## Computed values for crystals that contain lead: elastic constant C12, formation energy, density and elastic constant C33

The table below covers 14 crystals that contain lead. For each one it gives the elastic constant C12, formation energy, density and elastic constant C33 as I computed them with SevenNet-0 in SevenNet 0.13.0.

<table>
<tr><th>crystal</th><th>structure</th><th>C12 (GPa)</th><th>formation energy (eV/atom)</th><th>density (g/cm³)</th><th>C33 (GPa)</th></tr>
<tr><td>SnPb6Se7</td><td>R-3</td><td>24</td><td>−0.55</td><td>7.618</td><td>54.25</td></tr>
<tr><td>Pb6TeSe5</td><td>P3m1</td><td>38</td><td>−0.48</td><td>6.332</td><td>57.92</td></tr>
<tr><td>ZnAlPb</td><td>P4mm</td><td>36</td><td>0.15</td><td>7.225</td><td>58.61</td></tr>
<tr><td>Ge9Pb</td><td>R3m</td><td>32</td><td>0.07</td><td>5.544</td><td>58.75</td></tr>
<tr><td>Cd3PbS4</td><td>R3m</td><td>41</td><td>−0.58</td><td>4.958</td><td>76.56</td></tr>
<tr><td>PbSb2O6</td><td>P-31m</td><td>93</td><td>−1.47</td><td>6.605</td><td>89.22</td></tr>
<tr><td>Li2Ta2PbO7</td><td>I4/mmm</td><td>96</td><td>−2.48</td><td>7.803</td><td>91.12</td></tr>
<tr><td>GeSnPb6C6</td><td>R3m</td><td>68</td><td>1.28</td><td>8.849</td><td>130.90</td></tr>
<tr><td>Hf2TiPb3O9</td><td>P3m1</td><td>108</td><td>−2.51</td><td>9.267</td><td>195.31</td></tr>
<tr><td>Ca2SnPbO6</td><td>P4/mmm</td><td>110</td><td>−1.79</td><td>5.817</td><td>250.55</td></tr>
<tr><td>SrGe2PbO6</td><td>P4/mmm</td><td>108</td><td>−1.79</td><td>7.634</td><td>251.04</td></tr>
<tr><td>Rh6GePb</td><td>P-6m2</td><td>243</td><td>−0.07</td><td>12.096</td><td>253.59</td></tr>
<tr><td>TiSnPb2O6</td><td>P4/mmm</td><td>116</td><td>−1.86</td><td>8.445</td><td>289.50</td></tr>
<tr><td>ZrAl2PbO6</td><td>P4/mmm</td><td>171</td><td>−2.52</td><td>7.070</td><td>303.47</td></tr>
</table>

Of all the entries, ZrAl2PbO6 comes out with the highest elastic constant C33 (303.47 GPa), while the lowest elastic constant C33 belongs to SnPb6Se7 (54.25 GPa). The elastic constant C12 and the elastic constant C33 follow each other fairly well: a higher elastic constant C12 mostly means a higher elastic constant C33, with some exceptions. One case that doesn't fit is Pb6TeSe5 compared with Ge9Pb. The elastic constant C12 of Pb6TeSe5 is 38 GPa and that of Ge9Pb is 32 GPa, but the elastic constant C33 of Pb6TeSe5 (57.92 GPa) is lower than the 58.75 GPa of Ge9Pb. Averaged over the 7 crystals that contain oxygen, the elastic constant C33 is 210.03 GPa. For the rest it is 98.65 GPa.